Here are 9 crystals of space group Immm, with their Poisson's ratio, transverse speed of sound and longitudinal speed of sound as calculated with PBEsol using the unnamed plane-wave code.

```
crystal   Poisson's ratio  transverse speed of sound (km/s)  longitudinal speed of sound (km/s)
Sc4AlN5             0.202                             6.132                              10.030
Ti2CrN3             0.244                             5.540                               9.528
Nb2NiSi2            0.242                             4.331                               7.428
Ni2Mo               0.319                             3.284                               6.375
NiRh2               0.293                             3.362                               6.208
WSn3O8              0.285                             3.283                               5.989
Mn2ZnS3             0.239                             2.965                               5.061
Al2Se3              0.214                             2.947                               4.886
Mg3Te2Se            0.229                             2.747                               4.632
```

No clear pattern links Poisson's ratio and longitudinal speed of sound among these crystals.